I calculated volume per atom, Debye temperature and shear modulus for 12 crystals of space group Cm with MACE-MPA-0, using MACE. The results are collected in the table below. The mean atomic mass is not a result of the calculations. It follows directly from the formula.

```json
[
  {"crystal": "LaLu3Y2O9", "volume per atom (Å³)": 13.93, "mean atomic mass (u)": 65.71, "elastic Debye temperature (K)": 372.4, "shear modulus (GPa)": 56.51},
  {"crystal": "B6Sb5As", "volume per atom (Å³)": 17.80, "mean atomic mass (u)": 62.38, "elastic Debye temperature (K)": 390.3, "shear modulus (GPa)": 54.66},
  {"crystal": "In2SiGeO7", "volume per atom (Å³)": 12.95, "mean atomic mass (u)": 40.21, "elastic Debye temperature (K)": 450.4, "shear modulus (GPa)": 51.87},
  {"crystal": "Sc3InO6", "volume per atom (Å³)": 12.69, "mean atomic mass (u)": 34.57, "elastic Debye temperature (K)": 484.8, "shear modulus (GPa)": 51.78},
  {"crystal": "CaMgMn3O8", "volume per atom (Å³)": 11.37, "mean atomic mass (u)": 27.48, "elastic Debye temperature (K)": 525.2, "shear modulus (GPa)": 50.43},
  {"crystal": "GdGa3O6", "volume per atom (Å³)": 12.58, "mean atomic mass (u)": 46.24, "elastic Debye temperature (K)": 370.6, "shear modulus (GPa)": 40.44},
  {"crystal": "Al3AsPN", "volume per atom (Å³)": 17.41, "mean atomic mass (u)": 33.47, "elastic Debye temperature (K)": 434.2, "shear modulus (GPa)": 36.29},
  {"crystal": "Ta2Nb4O15", "volume per atom (Å³)": 13.41, "mean atomic mass (u)": 46.36, "elastic Debye temperature (K)": 326.9, "shear modulus (GPa)": 30.84},
  {"crystal": "BaSrAlGa7", "volume per atom (Å³)": 22.46, "mean atomic mass (u)": 74.00, "elastic Debye temperature (K)": 254.6, "shear modulus (GPa)": 25.79},
  {"crystal": "Al2GaSb3As4P2", "volume per atom (Å³)": 24.58, "mean atomic mass (u)": 70.88, "elastic Debye temperature (K)": 239.7, "shear modulus (GPa)": 20.90},
  {"crystal": "Cd2Bi2S4IBr", "volume per atom (Å³)": 27.54, "mean atomic mass (u)": 97.78, "elastic Debye temperature (K)": 167.0, "shear modulus (GPa)": 13.71},
  {"crystal": "BiSbTe2S", "volume per atom (Å³)": 33.92, "mean atomic mass (u)": 123.60, "elastic Debye temperature (K)": 109.7, "shear modulus (GPa)": 7.08}
]
```

I find the highest Debye temperature for CaMgMn3O8 (525.2 K) and the lowest for BiSbTe2S (109.7 K). On the whole, a higher Debye temperature goes with a lower mean atomic mass in this table. LaLu3Y2O9 and Ta2Nb4O15 are an exception. LaLu3Y2O9 has the higher Debye temperature (372.4 K against 326.9 K). Yet its mean atomic mass is higher, at 65.71 u against 46.36 u. For the 6 crystals that contain oxygen, the Debye temperature averages 421.7 K. For all other crystals in the table it averages 265.9 K.